**A look at the change in volume per atom and substitution energy of point defects in crystals that contain sulfur**

Using the unnamed code and r2SCAN+D3(BJ)-ATM, I worked out the change in volume per atom and substitution energy of 12 point defects in crystals that contain sulfur. The results are gathered in the table.

| crystal | crystal structure | defect | change in volume (%) | substitution energy (eV) |
|---|---|---|---|---|
| Nb3S4 | P6_3/m | N-doped, cell of 28 atoms | −2.70 | 1.517 |
| In4SeS3 | Pm | Br-doped, cell of 32 atoms | −1.85 | 0.399 |
| InSbS | C2/m | O-doped, cell of 36 atoms | −0.91 | −0.883 |
| W2SeS3 | P3m1 | P-doped, cell of 24 atoms | −0.90 | 1.830 |
| MoSeS | R3m | As-doped, −3% biaxial strain in the (0001) plane, cell of 36 atoms | −0.68 | 2.350 |
| Sb2AsS2 | C2/m | Al-doped, cell of 30 atoms | −0.64 | 0.684 |
| In4CdP4S | R3m | Ge-doped, cell of 40 atoms | −0.54 | 1.527 |
| HgS | zinc blende | As-doped, cell of 54 atoms | 0.49 | 1.655 |
| ScS | rock salt | In-doped, cell of 54 atoms | 1.60 | 4.057 |
| AlAgS2 | P3m1 | Cd-doped, cell of 36 atoms | 1.84 | 2.777 |
| MoS2 | R3m | I-doped, cell of 48 atoms | 2.51 | 2.332 |
| ZnCu2SiS4 | Pmn2_1 | Sb-doped, cell of 32 atoms | 3.29 | 2.706 |

The substitution energies range from −0.883 eV for O-doped InSbS up to 4.057 eV for In-doped ScS. I see a general tendency for the change in volume per atom to be larger when the substitution energy is higher. It is a tendency, not a law.

As-doped MoSeS and As-doped HgS break the pattern. With 2.350 eV, As-doped MoSeS has the higher substitution energy (against 1.655 eV for As-doped HgS), while its change in volume per atom of −0.68 % is smaller than the 0.49 % of As-doped HgS. A further case is N-doped Nb3S4 compared with O-doped InSbS. Here N-doped Nb3S4 has the higher substitution energy (1.517 eV, against −0.883 eV for O-doped InSbS), and still its change in volume per atom of −2.70 % is smaller than the −0.91 % I obtained for O-doped InSbS. On average, the substitution energy is 0.348 eV for the 3 crystals that contain indium and 2.212 eV for the rest.

Each defect is neutral, and its energy is given for atoms exchanged with the pure elements.